The table gives density and volume per atom for 7 crystals that contain ruthenium, calculated with PET-OMat-S in UPET. Mean atomic mass is taken from the formula rather than calculated.

| crystal | structure | mean atomic mass (u) | density (g/cm³) | volume per atom (Å³) |
|---|---|---|---|---|
| Ta2VRu2N5 | P-6m2 | 68.50 | 11.0 | 10.3 |
| ScRu2 | P6_3/mmc | 82.37 | 8.3 | 16.4 |
| CoRu3 | Imm2 | 90.54 | 11.5 | 13.0 |
| RuOs | P-6m2 | 145.65 | 17.2 | 14.1 |
| NbCr2RuCN | Pm | 54.00 | 7.9 | 11.3 |
| ZnRu2Si | P4/mmm | 73.90 | 9.3 | 13.2 |
| NiRu3 | Cmc2_1 | 90.48 | 11.4 | 13.1 |

The density and the mean atomic mass broadly rise together in this table. Ta2VRu2N5 and ScRu2 are an exception. The density of Ta2VRu2N5, 11.0 g/cm³, exceeds that of ScRu2, 8.3 g/cm³, yet the mean atomic mass of Ta2VRu2N5 is lower: 68.50 u against 82.37 u. Why is ScRu2 less dense than Ta2VRu2N5 when its atoms are heavier? They take up more room, at 16.4 Å³ per atom against 10.3 Å³. Density is mean atomic mass over volume per atom, and here the volume wins.